We calculated the work function, surface energy and mean nearest-neighbour distance of 19 films with (110) faces with PBEsol, using VASP 6.6.1, and the results are collected in the table.

| crystal | crystal structure | film | work function (eV) | surface energy (J/m²) | mean nearest-neighbour distance (Å) |
|---|---|---|---|---|---|
| Ca(110) | fcc | 17.4 Å | 2.86 | 0.6 | 3.813 |
| BaHg(110) | CsCl type | 8.7 Å | 2.58 | 0.5 | 3.459 |
| In2Ge(110) | antifluorite | 4.8 Å | 4.27 | 0.6 | 2.911 |
| TiZn(110) | CsCl type | 10.9 Å | 4.33 | 2.1 | 2.684 |
| W(110) | bcc | 9.0 Å | 4.96 | 3.6 | 2.672 |
| InNi(110) | CsCl type | 11.0 Å | 4.58 | 1.1 | 2.640 |
| SnP(110) | I4mm | 10.8 Å | 4.25 | 0.6 | 2.620 |
| TaAlOs2(110) | Heusler | 6.5 Å | 4.86 | 3.1 | 2.607 |
| Al7Co(110) | P2/m | 7.2 Å | 4.08 | 1.0 | 2.579 |
| NiMo(110) | P4/mmm | 11.1 Å | 4.37 | 2.8 | 2.525 |
| KMnFeAs2(110) | Cmme | 7.3 Å | 3.68 | 1.0 | 2.499 |
| TiTaSi2Ge2(110) | F222 | 6.3 Å | 4.65 | 2.0 | 2.456 |
| FeCo2Pt(110) | Pmmm | 4.2 Å | 5.21 | 2.1 | 2.430 |
| NiCu(110) | P4/mmm | 7.0 Å | 4.94 | 2.2 | 2.426 |
| ReTeS(110) | F-43m | 8.8 Å | 4.80 | 1.3 | 2.423 |
| Fe3Ni(110) | Fm-3m | 7.9 Å | 4.91 | 2.5 | 2.394 |
| NiCu2(110) | fluorite | 11.4 Å | 4.88 | 1.5 | 2.327 |
| VRuSi(110) | half-Heusler | 4.0 Å | 4.37 | 2.2 | 2.321 |
| ZnO(110) | rock salt | 10.6 Å | 5.12 | 1.6 | 2.072 |

The work function spans from 2.58 eV for BaHg(110) up to 5.21 eV for FeCo2Pt(110). If we compare the work function with the surface energy, we find that the two rise together for the most part. The tendency does not always hold. For ZnO(110) the work function is 5.12 eV, for NiMo(110) it is 4.37 eV. The surface energy of ZnO(110) is 1.6 J/m², which is lower than the 2.8 J/m² of NiMo(110). We see the same kind of departure with FeCo2Pt(110) and TaAlOs2(110). Here the work function is larger for FeCo2Pt(110) (5.21 eV) than for TaAlOs2(110) (4.86 eV), and still the surface energy of FeCo2Pt(110) is lower, at 2.1 J/m² as opposed to 3.1 J/m² for TaAlOs2(110). In2Ge(110) and TiZn(110) have nearly the same work function, 4.27 eV and 4.33 eV, yet their surface energies differ clearly: 0.6 J/m² against 2.1 J/m².